The table below lists the band gaps of 10 crystals that contain chlorine, which I calculated with LDA in FLEUR MaX-R8.1. Before these calculations, all structures had been relaxed with PBE+D3(BJ). Unlike the calculated columns, the mean atomic mass needs nothing beyond the formula.

\begin{tabular}{lrrr}
\hline
crystal & structure & band gap (eV) & mean atomic mass (u) \\
\hline
MgCl2 & fluorite & 3.1 & 31.74 \\
LiYPCl & R3m & 1.8 & 40.57 \\
TiCdCl2O2 & Pmm2 & 2.1 & 43.86 \\
ZrCl4 & P2/c & 3.4 & 46.60 \\
ZnCdCl4 & P2/m & 3.4 & 53.27 \\
YCl & R-3m & 0.0 & 62.18 \\
ZrMoPCl & Pmm2 & 0.0 & 63.40 \\
Ag2ICl & P4mm & 1.0 & 94.52 \\
AuCl & I4\_1/amd & 1.4 & 116.21 \\
Cd2BiCl & R3m & 0.0 & 117.31 \\
\hline
\end{tabular}

With values of 116.21 u and 117.31 u, AuCl and Cd2BiCl are almost equal in mean atomic mass, yet their band gap differs clearly: 1.4 eV against 0.0 eV. I see a tendency for the band gap to run against the mean atomic mass: where the mean atomic mass is higher, the band gap is mostly smaller. Not every crystal fits. Compared with LiYPCl, ZnCdCl4 has a higher mean atomic mass (53.27 u versus 40.57 u) but a larger band gap (3.4 eV versus 1.8 eV).

These calculations do not show whether all of these crystals can be made. Some of them exist only on paper.